The following table gives calculated values of density and volume per atom for 8 crystals of three elements. The calculations were carried out in VASP at the PBE level. No calculation was needed for the mean atomic mass, which is obtained directly from the chemical formula.

| crystal | structure | density (g/cm³) | mean atomic mass (u) | volume per atom (Å³) |
|---|---|---|---|---|
| Ag3SnSe | P6/mmm | 5.4 | 104.3 | 31.8 |
| Sn2Bi2O | C222 | 7.8 | 134.3 | 28.5 |
| TiAsS3 | C2/m | 3.0 | 43.8 | 24.5 |
| Sc3Ga2As | P6_3/mmc | 4.5 | 58.2 | 21.5 |
| AlB2As3 | I-4m2 | 4.5 | 45.6 | 16.9 |
| Mg2SO | R-3m | 3.0 | 24.2 | 13.5 |
| ZrAl2N3 | P6_3mc | 4.2 | 31.2 | 12.3 |
| ScAlN2 | P-3m1 | 4.0 | 25.0 | 10.2 |

A general tendency emerges from the data, in that a higher density is usually found in crystals with a higher mean atomic mass. An exception to the trend appears when TiAsS3 is compared with ScAlN2. The mean atomic mass of TiAsS3, 43.8 u, is higher than that of ScAlN2, 25.0 u, and still its density is lower, 3.0 g/cm³ against 4.0 g/cm³. That TiAsS3 is less dense than ScAlN2 even though its atoms are heavier is explained by the room they occupy, with a volume per atom of 24.5 Å³ against 10.2 Å³. Density being mean atomic mass divided by volume per atom, the larger volume outweighs the greater mass.